Computed mean nearest-neighbour distance and energy above the bulk of sheets that contain tellurium

This entry collects the mean nearest-neighbour distance and energy above the bulk of 9 sheets that contain tellurium. All values come from PET-OMat-S+D3(BJ) calculations run in UPET 0.3.1.

```
crystal	form	mean nearest-neighbour distance (Å)	energy above the bulk (J/m²)
Ga2TeS	2 layers	2.48	0.31
ZnPTe3	single layer	2.50	0.33
Ga2TeSe	single layer	2.52	0.31
AlGaIn2Te2Se2	single layer	2.58	0.30
WTeSe	single layer	2.61	0.59
Sn2TeSe2S	single layer	2.71	0.36
TiGeTe6	single layer	2.79	0.43
InCuTe2	single layer	2.80	0.48
BiSbTe3	single layer	3.05	0.39
```

Of the crystals in the table, BiSbTe3 has the largest mean nearest-neighbour distance, at 3.05 Å, and Ga2TeS has the smallest, at 2.48 Å. The mean nearest-neighbour distance and the energy above the bulk move largely in step, and a higher energy above the bulk is found mostly among the crystals whose mean nearest-neighbour distance is larger. Among the crystals that break the pattern are BiSbTe3 and WTeSe, where a larger mean nearest-neighbour distance for BiSbTe3 (3.05 Å against 2.61 Å) goes with a lower energy above the bulk (0.39 J/m² against 0.59 J/m²). A similar exception holds for AlGaIn2Te2Se2 compared with ZnPTe3: with 2.58 Å against 2.50 Å, AlGaIn2Te2Se2 has the larger mean nearest-neighbour distance, but its energy above the bulk is lower, at 0.30 J/m² as opposed to 0.33 J/m² for ZnPTe3.